# Summary of formation energy and volume per atom in crystals with the spinel structure

For 9 crystals with the spinel structure, formation energy and volume per atom were calculated with r2SCAN in the unnamed plane-wave code and are tabulated below.

| crystal | formation energy (eV/atom) | volume per atom (Å³) |
|---|---|---|
| In2HgS4 | −0.665 | 23.396 |
| Co2NiO4 | −1.248 | 9.187 |
| MgCo2O4 | −1.847 | 9.425 |
| Co2NiTe4 | −0.188 | 20.957 |
| In2NiO4 | −1.430 | 12.622 |
| Co2NiSe4 | −0.373 | 16.937 |
| AlNi2O4 | −1.861 | 9.460 |
| CaCo2O4 | −1.823 | 10.643 |
| MgIn2S4 | −1.067 | 22.503 |

The largest volume per atom belongs to In2HgS4 (23.396 Å³), the smallest to Co2NiO4 (9.187 Å³). Crystals whose volume per atom is larger tend to have a higher formation energy as well. Compared with Co2NiTe4, In2HgS4 has a larger volume per atom (23.396 Å³, 20.957 Å³) and still a lower formation energy (−0.665 eV/atom, −0.188 eV/atom). Crystals that contain oxygen (5 in all) average 10.267 Å³ in volume per atom, against 20.948 Å³ for the remaining ones.